### Worked example on crystals of space group P6_3/mmc that contain manganese: density, mean nearest-neighbour distance and maximum atomic spin moment

The table below listed the density, mean nearest-neighbour distance and maximum atomic spin moment of 7 crystals of space group P6_3/mmc that contain manganese, all calculated with PBE in Quantum ESPRESSO.

```
crystal  density (g/cm³)  mean nearest-neighbour distance (Å)  max. spin moment of an atom (μB)
CsMnI3              4.48                                 3.16                               4.4
KMnI3               3.99                                 3.13                               4.4
MnZn3               7.44                                 2.67                               3.2
MnCoPb             10.97                                 2.66                               3.6
NbMn2               8.53                                 2.51                               0.6
MnAlNi              6.14                                 2.45                               3.0
MnPbO3              7.83                                 2.09                               2.4
```

On the whole, the maximum atomic spin moment was larger where the mean nearest-neighbour distance was larger. Comparing MnZn3 with MnCoPb gave a counterexample. The mean nearest-neighbour distance of MnZn3, 2.67 Å, was larger than that of MnCoPb, 2.66 Å, whereas its maximum atomic spin moment, 3.2 μB, was smaller than the 3.6 μB found for MnCoPb.